**Volume per atom, maximum zone-centre phonon frequency without LO shift and Young's modulus, computed for crystals that contain nickel**

So what's in the table: 13 crystals that contain nickel, with volume per atom, maximum zone-centre phonon frequency without LO shift and Young's modulus for each, worked out using MACE-MPA-0 in MACE.

| crystal | volume per atom (Å³) | max. phonon at Γ, no LO shift (cm⁻¹) | Young's modulus (GPa) |
|---|---|---|---|
| NiRh2 (Immm) | 13.3 | 188.8 | 283.5 |
| Ni4Bi3Sb (P-6m2) | 19.4 | 207.8 | 117.3 |
| CoNiTe4 (P-3m1) | 23.4 | 212.5 | 52.1 |
| Co2Ni3Pt3 (Pmmm) | 12.9 | 225.8 | 254.0 |
| Fe2CoNi (P3m1) | 11.6 | 231.0 | 132.5 |
| NiCu2Ag (P-3m1) | 13.4 | 243.9 | 108.7 |
| LuCo4Ni (P-6m2) | 13.5 | 287.2 | 175.2 |
| Al4Ni3Cu3Ag2 (P3m1) | 13.4 | 303.5 | 78.1 |
| Ni2PdSi6 (I4/mmm) | 14.5 | 321.3 | 84.1 |
| CoNiIrSi6 (I4mm) | 14.0 | 359.2 | 133.6 |
| Hf2TiNiSi4 (Pm) | 15.2 | 386.9 | 144.8 |
| TiNi2MoSi4 (P2/m) | 13.2 | 397.3 | 158.0 |
| Mg2Co3Ni3C2 (Pmmm) | 10.9 | 528.8 | 180.8 |

Sorting by volume per atom doesn't put maximum zone-centre phonon frequency without LO shift in any recognisable order here. The volume per atom of NiRh2 is 13.3 Å³, that of TiNi2MoSi4 is 13.2 Å³, so hardly any difference. Their maximum zone-centre phonon frequency without LO shift, though, is 188.8 cm⁻¹ versus 397.3 cm⁻¹.